Below are 13 crystals that contain silicon with their mean nearest-neighbour distance, longitudinal speed of sound and Debye temperature, calculated with PET-OMat-S using UPET.

\begin{tabular}{lrrrr}
\hline
crystal & structure & mean nearest-neighbour distance (Å) & longitudinal speed of sound (km/s) & elastic Debye temperature (K) \\
\hline
Hf2SiN3 & C2/m & 2.056 & 6.200 & 542.4 \\
Pd3Pt3Si2Ge & P-62m & 2.463 & 4.398 & 263.8 \\
Ni4PtSi10 & Immm & 2.363 & 5.912 & 351.6 \\
Si7Ge8C & Cm & 2.298 & 6.044 & 435.1 \\
Ni3PtSi2Ge2 & Pm & 2.347 & 5.112 & 361.2 \\
PdPt2IrSi4 & Pm & 2.424 & 5.080 & 365.4 \\
Zr2HfMoSi4 & Pm & 2.568 & 6.227 & 464.5 \\
HfSi5SnC5 & P3m1 & 1.972 & 7.769 & 670.8 \\
Ni3RuSi3Ge & Pm & 2.336 & 6.368 & 489.4 \\
CaSiGe & R3m & 2.699 & 5.705 & 403.9 \\
NbMo2Si6 & C222 & 2.555 & 7.920 & 654.6 \\
Zr2VW3Si3 & Amm2 & 2.583 & 5.707 & 411.0 \\
NbWSi3Ge & P4mm & 2.651 & 6.512 & 531.0 \\
\hline
\end{tabular}

There is a clear tendency here. Where the longitudinal speed of sound is higher, the Debye temperature is usually higher too. The tendency does not hold for Ni4PtSi10 and PdPt2IrSi4. With 5.912 km/s, Ni4PtSi10 has a higher longitudinal speed of sound than PdPt2IrSi4 (5.080 km/s), while its Debye temperature, 351.6 K, is lower than that of PdPt2IrSi4 (365.4 K). Another exception is Ni3RuSi3Ge compared with Hf2SiN3. Its longitudinal speed of sound is higher, 6.368 km/s against 6.200 km/s. Its Debye temperature, at 489.4 K, is nonetheless lower than that of Hf2SiN3, at 542.4 K.